Table of substitution energy and distance to the site's neighbours for arsenic-doped crystals that contain germanium

This table gives calculated substitution energy and distance to the site's neighbours for 8 arsenic-doped crystals that contain germanium. The method is PBE, and the program is the unnamed code.

\begin{tabular}{lrrrr}
\hline
crystal & crystal structure & defect & substitution energy (eV) & mean distance to neighbours (Å) \\
\hline
LaIrGe3 & I4mm & As-doped, cell of 25 atoms & -0.15 & 2.42 \\
SiGe & P1 & As-doped, cell of 48 atoms & 0.40 & 2.47 \\
Si4Ge5Pb & I-4m2 & As-doped, cell of 50 atoms & 0.48 & 2.49 \\
Si3Ge2 & C2/m & As-doped, cell of 40 atoms & 0.47 & 2.50 \\
SiGe3 & P2/m & As-doped, cell of 32 atoms & 0.39 & 2.50 \\
SiGe6 & R-3m & As-doped, cell of 42 atoms & 0.38 & 2.52 \\
Si2Ge5Sn & P3m1 & As-doped, cell of 32 atoms & 0.02 & 2.54 \\
Ge3Sn & R3m & As-doped, cell of 28 atoms & 0.06 & 2.65 \\
\hline
\end{tabular}

In this table, the substitution energy and the distance to the site's neighbours show no clear relation. The distance to the site's neighbours ranges from 2.42 Å for As-doped LaIrGe3 to 2.65 Å for As-doped Ge3Sn.

Neutral defects only. The reference for exchanged atoms is the pure elements.